We calculated the minimum optical phonon frequency and lattice parameter a of 14 crystals with the Heusler structure with MACE-MPA-0, using MACE, and collected the results in this table. The mean atomic mass is taken from the formula rather than from the calculations.

| crystal | mean atomic mass (u) | min. optical phonon at Γ (cm⁻¹) | a (Å) |
|---|---|---|---|
| MnNi2Si | 50.1 | 187 | 5.7057 |
| TiCo2Ge | 59.6 | 185 | 5.8043 |
| LiCo2Sn | 60.9 | 168 | 5.9601 |
| CuRh2Sn | 97.0 | 158 | 6.2222 |
| AlCo2W | 82.2 | 138 | 5.8522 |
| GaNi2Ru | 72.0 | 130 | 5.8629 |
| LiIn2Pd | 85.8 | 102 | 6.6255 |
| Zn2AgAu | 108.9 | 85 | 6.3585 |
| FeCoPt2 | 126.2 | 82 | 6.0829 |
| Ca2AuAs | 88.0 | 78 | 7.2746 |
| GdLuIn2 | 140.5 | 74 | 7.5141 |
| Sr2AuAs | 111.8 | 65 | 7.6797 |
| Ba2AuAs | 136.6 | 49 | 8.0811 |
| ScGa2Au | 95.3 | 38 | 6.6230 |

The highest minimum optical phonon frequency in the table belongs to MnNi2Si, at 187 cm⁻¹, and the lowest minimum optical phonon frequency belongs to ScGa2Au, at 38 cm⁻¹. There is a general tendency here: the lattice parameter a is mostly smaller where the minimum optical phonon frequency is higher.

GdLuIn2 doesn't follow this tendency: its minimum optical phonon frequency is higher than that of ScGa2Au (74 cm⁻¹ against 38 cm⁻¹), yet its lattice parameter a is larger (7.5141 Å against 6.6230 Å). Here the minimum optical phonon frequency falls steadily as one element moves down its group: Ca2AuAs 78 cm⁻¹, Sr2AuAs 65 cm⁻¹, Ba2AuAs 49 cm⁻¹.